For 18 crystals of two elements, the table gives the minimum optical phonon frequency, density and maximum zone-centre phonon frequency without LO shift as calculated with PET-OMAD-S in UPET 0.3.1.

| crystal | min. optical phonon at Γ (cm⁻¹) | density (g/cm³) | max. phonon at Γ, no LO shift (cm⁻¹) |
|---|---|---|---|
| PtPb4 (Ccce) | 27.34 | 12.5 | 110.6 |
| BiSb (R3m) | 81.41 | 8.5 | 115.7 |
| SnSb (P4/mmm) | 29.48 | 7.1 | 121.5 |
| Zr2Cd (I4/mmm) | 97.89 | 7.7 | 167.1 |
| MgBi (WC type) | 121.87 | 7.2 | 207.3 |
| TaW3 (Cu3Au type) | 88.66 | 18.4 | 207.8 |
| TaV4 (C2/m) | 82.69 | 9.2 | 234.0 |
| Nb3W (Pmma) | 78.84 | 11.3 | 236.6 |
| NiGe (Pnma) | 103.06 | 8.3 | 277.4 |
| AlCu (WC type) | 166.68 | 5.7 | 305.4 |
| CdCu5 (P6/mmm) | −58.61 | 8.8 | 327.3 |
| Cu2Au (cubic Laves) | 49.15 | 13.7 | 350.4 |
| Si3Ge (P-6m2) | 59.12 | 3.2 | 488.9 |
| Si5Ge (P-3m1) | 52.18 | 2.9 | 490.3 |
| MoB (Cmcm) | 214.91 | 8.7 | 668.4 |
| VO2 (rutile) | −117.15 | 4.8 | 689.9 |
| SrN2 (I4/mmm) | 245.62 | 4.3 | 1554.2 |
| YC2 (I4/mmm) | 313.68 | 4.6 | 1639.3 |

Between maximum zone-centre phonon frequency without LO shift and minimum optical phonon frequency, the values in the table reveal no clear connection. Of the crystals in the table, YC2 has the highest minimum optical phonon frequency, 313.68 cm⁻¹, and VO2 the lowest minimum optical phonon frequency, −117.15 cm⁻¹. A negative frequency in the table should be read as an imaginary one. It signals that this form of the structure is not stable.